Listed here are 20 crystals that contain nitrogen with their density and minimum optical phonon frequency. The values were calculated with PET-OMat-S, using UPET 0.3.1.

```
crystal      structure  density (g/cm³)  min. optical phonon at Γ (cm⁻¹)
Ta3MoN2           P3m1            13.91                             39.1
WN2           P6_3/mmc            12.07                            124.5
HfMoN2           P-3m1            11.37                            134.9
TaCrN2           P-6m2            11.15                            178.7
ZrHf2C2N          P3m1            10.82                            107.3
Hf2VMoN4          P4mm            10.78                           -107.3
Zr2Ta2VN5        P-6m2            10.03                             71.2
HfNb3CN3          Amm2             9.31                            120.6
HfSiN             Cmmm             8.76                           -376.6
HfV2CN2         I4/mmm             8.71                             56.9
CrMo3N4           P2/m             8.52                           -140.3
Zr2NbCN2          I4mm             7.25                            155.2
Zr5CrN6           Pmmm             7.01                            105.1
ScZr2InN4         Cmmm             6.77                            125.4
NbSiCN             R3m             6.28                            151.9
AlIn2AsN2         P3m1             5.58                             31.9
Mg4OsN4          P-43m             4.98                            120.9
Al3Ga3As2N4         Cm             4.72                             47.5
Ca3Mg3N4          P2/m             2.56                             43.6
Li4BrN           P-43m             1.62                            117.3
```

The density ranges from 1.62 g/cm³ for Li4BrN to 13.91 g/cm³ for Ta3MoN2. Within this set, knowing the minimum optical phonon frequency of a crystal says little about its density. Close agreement in minimum optical phonon frequency between WN2 and ScZr2InN4 (124.5 cm⁻¹ against 125.4 cm⁻¹) is not matched in density, where the values are 12.07 g/cm³ and 6.77 g/cm³.

Negative entries in the phonon table should be read as imaginary frequencies. Where one occurs, the structure is not stable in the form given.